Calculated band gap, formation energy and volume per atom are given for 8 crystals that contain rubidium. The calculations used PBEsol+D3(BJ) and were run in SIESTA 5.4.2.

```
crystal,structure,band gap (eV),formation energy (eV/atom),volume per atom (Å³)
Rb2Tl2BrCl5,I4mm,0.4,-1.493,33.466
CsRbTl2BrCl5,Imm2,0.3,-1.534,33.416
Rb2LiBiCl6,P4/mmm,1.1,-1.772,29.121
RbF,rock salt,5.8,-2.964,21.083
RbLaF4,R-3m,6.5,-3.876,18.234
Rb2KAsF6,Fm-3m,4.5,-2.780,17.848
RbCdF3,cubic perovskite,3.1,-2.593,16.847
RbCdCO3F,P-6m2,1.9,-1.844,14.218
```

Crystals with a higher formation energy tend to have a smaller band gap, though not in every case. A counterexample is Rb2Tl2BrCl5 against CsRbTl2BrCl5: its formation energy is higher (-1.493 eV/atom against -1.534 eV/atom), but its band gap of 0.4 eV is larger than the 0.3 eV of CsRbTl2BrCl5. Averaged over the 3 crystals that contain chlorine, the formation energy is -1.600 eV/atom, against -2.811 eV/atom for the remaining crystals. Of the crystals listed, Rb2Tl2BrCl5 has the highest formation energy, at -1.493 eV/atom, and RbLaF4 the lowest, at -3.876 eV/atom.